For 10 crystals that contain phosphorus, I give the formation energy and volume per atom below. These are calculated values, obtained with WC as implemented in GPAW 26.7.0. I took the mean atomic mass from the formula, not from the calculations.

| crystal | structure | mean atomic mass (u) | formation energy (eV/atom) | volume per atom (Å³) |
|---|---|---|---|---|
| AlGaPN | I2_12_12_1 | 35.4 | -0.60 | 15.17 |
| AlGaPN | R3m | 35.4 | -0.48 | 15.34 |
| AlBP2 | P3m1 | 24.9 | -0.22 | 15.82 |
| Al3P2N | P3m1 | 26.2 | -0.60 | 16.88 |
| Ga4AsP3 | P-43m | 55.8 | -0.36 | 21.17 |
| MgAs2P2 | P2_1/c | 47.2 | -0.23 | 21.30 |
| Ga4Sb2AsP | I-4 | 78.5 | -0.22 | 24.92 |
| Ga3Sb2P | I-4m2 | 80.6 | -0.16 | 25.69 |
| In4AsP3 | Amm2 | 78.4 | -0.21 | 25.95 |
| GaIn3SbP3 | R3m | 78.6 | -0.17 | 26.05 |

For the 3 entries that contain nitrogen, the mean formation energy comes to -0.56 eV/atom. For the others it is -0.22 eV/atom. Crystals with a higher formation energy mostly have a larger volume per atom as well, though not in every case. AlBP2 and Ga4AsP3 do not fit the tendency. With -0.22 eV/atom against -0.36 eV/atom, AlBP2 has the higher formation energy, while its volume per atom of 15.82 Å³ is smaller than the 21.17 Å³ of Ga4AsP3. A calculation like this cannot tell me whether all of these crystals can be made. Some of them are known only on paper.